Films with (010) faces: calculated electron affinity and ionisation energy

Listed below are 8 films with (010) faces together with their electron affinity and ionisation energy, as calculated with PBE in VASP.

| crystal | crystal structure | film | electron affinity (eV) | ionisation energy (eV) |
|---|---|---|---|---|
| Mg2ZnCdO4(010) | Amm2 | 8.0 Å | 4.8 | 4.82 |
| BiSbO4(010) | Cmmm | 14.9 Å | 4.8 | 6.02 |
| AlTlAsP(010) | Pm | 10.4 Å | 4.3 | 5.17 |
| Al2Ga2AsN3(010) | Cm | 5.1 Å | 4.1 | 5.21 |
| GeSnTeS(010) | Cm | 8.4 Å | 3.9 | 4.73 |
| Sc4AlInN6(010) | Cmmm | 20.2 Å | 3.4 | 3.81 |
| Ba3Zn2As4(010) | C2/m | 9.0 Å | 2.9 | 3.02 |
| Cs6InAs3(010) | P2_1/m | 9.7 Å | 1.8 | 1.87 |

Of the crystals in the table, BiSbO4(010) has the highest ionisation energy, at 6.02 eV, and Cs6InAs3(010) the lowest, at 1.87 eV. There is a general tendency for the ionisation energy to be higher where the electron affinity is larger. A counterexample is provided by Mg2ZnCdO4(010) and Al2Ga2AsN3(010). With an electron affinity of 4.8 eV, Mg2ZnCdO4(010) lies above Al2Ga2AsN3(010) at 4.1 eV, but its ionisation energy, at 4.82 eV, is lower than the 5.21 eV found for Al2Ga2AsN3(010).